This table contains calculated values of the band gaps for 13 crystals of three elements. The calculations were made with HSEsol in the unnamed plane-wave code. Relaxation of the crystal structures had been carried out with PBEsol in advance. The mean atomic mass is not a calculated result but follows from the formula.

| crystal | structure | mean atomic mass (u) | band gap (eV) |
|---|---|---|---|
| LiCoO2 | R-3m | 24 | 4.113 |
| TiNbO4 | I-4m2 | 34 | 0.000 |
| CaZn5O6 | P3m1 | 39 | 2.405 |
| ScInO3 | R3c | 42 | 4.336 |
| Co2NiS4 | spinel | 44 | 0.000 |
| Rb2KF3 | C2/c | 45 | 7.732 |
| SrRuO3 | cubic perovskite | 47 | 0.000 |
| ZnSn3O4 | Cmmm | 61 | 0.000 |
| SrBi2O6 | P-31m | 67 | 2.682 |
| GdYN2 | P-6m2 | 69 | 1.027 |
| AuBiF4 | Cmmm | 80 | 1.940 |
| GaCuTe2 | I-42d | 97 | 1.294 |
| Zn2CdTe3 | I-4m2 | 104 | 1.906 |

The mean atomic mass and the band gap do not appear to be related in any clear way here.